Calculated longitudinal speed of sound and elastic constant C12 for crystals that contain carbon

For 7 crystals that contain carbon, the longitudinal speed of sound and elastic constant C12 were calculated with SevenNet-0 using SevenNet, and the results are collected below.

| crystal | structure | longitudinal speed of sound (km/s) | C12 (GPa) |
|---|---|---|---|
| GeSnCO | R3m | 4.684 | 146.2 |
| Zr2SeC | P6_3/mmc | 5.767 | 73.7 |
| ZnCo3C | Pm-3m | 6.190 | 145.6 |
| TaNb5C3N3 | P-62m | 6.599 | 239.5 |
| NbSiC2 | P-4m2 | 6.846 | 80.0 |
| MoC | WC type | 7.914 | 258.9 |
| ZrC | rock salt | 8.275 | 105.4 |

Looking at the longitudinal speed of sound, GeSnCO is at the low end of the table with 4.684 km/s and ZrC at the high end with 8.275 km/s. Knowing the elastic constant C12 of a crystal in this table tells you little about its longitudinal speed of sound.